# Elastic constant C44, elastic constant C11, Debye temperature and c-axis phonon-limited resistivity at 300 K across crystals that contain nitrogen

The 12 crystals that contain nitrogen in the table below are compared by their elastic constant C44, elastic constant C11, Debye temperature and c-axis phonon-limited resistivity at 300 K. Every entry is a calculated value, obtained with PBEsol as implemented in the unnamed plane-wave code.

| crystal | structure | C44 (GPa) | C11 (GPa) | elastic Debye temperature (K) | c-axis phonon-limited resistivity at 300 K (μΩ cm) |
|---|---|---|---|---|---|
| Hf2InN | P6_3/mmc | 103.00 | 287 | 365 | 25.24 |
| Zr3N | R-3c | 74.98 | 232 | 408 | 41.34 |
| TiTa3N2 | P3m1 | 120.53 | 443 | 434 | 14.79 |
| V2InN | P6_3/mmc | 102.72 | 283 | 497 | 59.06 |
| Ta2Mo2CN | I-4m2 | 137.03 | 594 | 501 | 27.74 |
| TaVN | P3m1 | 115.22 | 487 | 506 | 12.86 |
| Ti3InN2 | P6_3/mmc | 119.39 | 348 | 618 | 64.42 |
| ZrHfTiN3 | P3m1 | 204.30 | 491 | 645 | 16.61 |
| ZrTaNb2N4 | P3m1 | 181.67 | 604 | 673 | 66.93 |
| HfNb5N6 | P-6m2 | 190.03 | 606 | 695 | 34.47 |
| Ti4CN2 | I-4m2 | 127.87 | 422 | 750 | 44.44 |
| NbN | NiAs type | 212.08 | 622 | 755 | 12.99 |

Of all the entries, NbN shows the highest Debye temperature and Hf2InN the lowest: 755 K against 365 K. Broadly speaking, elastic constant C44 and Debye temperature increase together in this table. One departure from the rule concerns ZrHfTiN3 and Ti4CN2. Although ZrHfTiN3 has the higher elastic constant C44 (204.30 GPa, compared with 127.87 GPa), its Debye temperature of 645 K is lower than the 750 K of Ti4CN2. One more counterexample is found in TiTa3N2 and TaVN. Even though TiTa3N2 has the higher elastic constant C44 of the two (120.53 GPa versus 115.22 GPa), the Debye temperature of TiTa3N2 is lower, at 434 K compared with 506 K. For the 3 members of the table that contain niobium, the mean Debye temperature comes to 708 K. The other crystals reach a mean of 525 K. Although their elastic constants C44 are almost equal (120.53 GPa for TiTa3N2, 119.39 GPa for Ti3InN2), the two differ markedly in Debye temperature, at 434 K and 618 K.